The table collects LDA results from VASP for the outward shift of the neighbours and maximum shift of a host atom of 15 point defects in crystals that contain aluminium.

| crystal | crystal structure | defect | mean outward shift of neighbours (Å) | max. shift of a host atom (Å) |
|---|---|---|---|---|
| AlInSbAs | P3m1 | As vacancy, cell of 35 atoms | -0.528 | 2.325 |
| InAlSb2 | P-4m2 | In vacancy, cell of 31 atoms | -0.418 | 0.466 |
| Al3Ga3Sb5P | P3m1 | Al vacancy (site 2 of 3), cell of 35 atoms | -0.400 | 0.404 |
| AlSb | zinc blende | Al vacancy, cell of 31 atoms | -0.394 | 0.394 |
| Al2SbAs | R3m | Al vacancy (next to 1 As and 3 Sb), +1.5% biaxial strain in the (0001) plane, cell of 51 atoms | -0.380 | 0.439 |
| Al5GaSb3P3 | Cm | Al vacancy (site 3 of 5), cell of 23 atoms | -0.315 | 0.532 |
| Al5SbAs3P | R3m | Al vacancy (next to 4 As), cell of 39 atoms | -0.223 | 0.250 |
| GaAlP2 | P3m1 | Ga vacancy (site 1 of 3), cell of 35 atoms | -0.222 | 0.248 |
| Al10WMo | P312 | Al vacancy (site 3 of 5), cell of 35 atoms | -0.025 | 0.136 |
| ScAl2Ga3N6 | P3m1 | N vacancy (site 6 of 6), cell of 35 atoms | -0.015 | 0.180 |
| AlIr | R-3m | Al-on-Ir antisite, cell of 32 atoms | 0.015 | 0.070 |
| NbAlN2 | R-3m | Nb vacancy, cell of 27 atoms | 0.034 | 0.081 |
| Al2CoO4 | spinel | Co vacancy, cell of 27 atoms | 0.057 | 0.075 |
| Sc7AlN8 | Cmmm | Sc vacancy (site 1 of 3), cell of 31 atoms | 0.100 | 0.145 |
| Al2AsP | P3m1 | Al-on-P antisite (site 1 of 2), cell of 32 atoms | 0.154 | 0.213 |

Crystals with a larger outward shift of the neighbours tend to have a smaller maximum shift of a host atom, although the trend is not strict. The Al-on-P antisite in Al2AsP departs from this trend: its outward shift of the neighbours is larger than that of the Al-on-Ir antisite in AlIr (0.154 Å against 0.015 Å), yet its maximum shift of a host atom is larger (0.213 Å against 0.070 Å). Averaged over the 4 crystals that contain arsenic, the maximum shift of a host atom is 0.807 Å, compared with 0.248 Å for the rest.